Crystals that contain manganese: net spin moments per atom from calculations

For 13 crystals that contain manganese we calculated the net spin moments per atom with r2SCAN in Quantum ESPRESSO 7.5, and the table collects the results. One thing to keep in mind is that the structures were relaxed with PBE before these calculations were done. The column with the mean atomic mass needs no calculation at all. You can read it off the formula.

| crystal | mean atomic mass (u) | net moment per atom (μB) |
|---|---|---|
| Mn6PdRuN2 (P4/mmm) | 56.51 | 2.3 |
| MnCoSi (Pnma) | 47.32 | 1.3 |
| Mn2ZnPt (P4/mmm) | 92.58 | 0.0 |
| MnAl (P4/mmm) | 40.96 | 1.5 |
| MnFe3Pd2Pt2 (P4mm) | 103.18 | 1.9 |
| MnFePd2 (P4/mmm) | 80.91 | 2.1 |
| MnFe2Co (P-6m2) | 56.39 | 2.7 |
| MnO (wurtzite) | 35.47 | 2.5 |
| Mn2PI (R-3m) | 66.94 | 0.0 |
| MnFeNiPd (Pmmm) | 68.97 | 2.1 |
| Cs4MnCoS4 (I222) | 77.38 | 0.8 |
| Sr2MnCoO5 (P4/mmm) | 41.01 | 0.7 |
| LiMnF3 (Pccn) | 23.77 | 1.0 |

The 4 crystals that contain iron have a mean net spin moment per atom of 2.2 μB. For the rest, the mean is 1.1 μB. Knowing the net spin moment per atom of a crystal here doesn't let you guess its mean atomic mass. There is no clear pattern between them.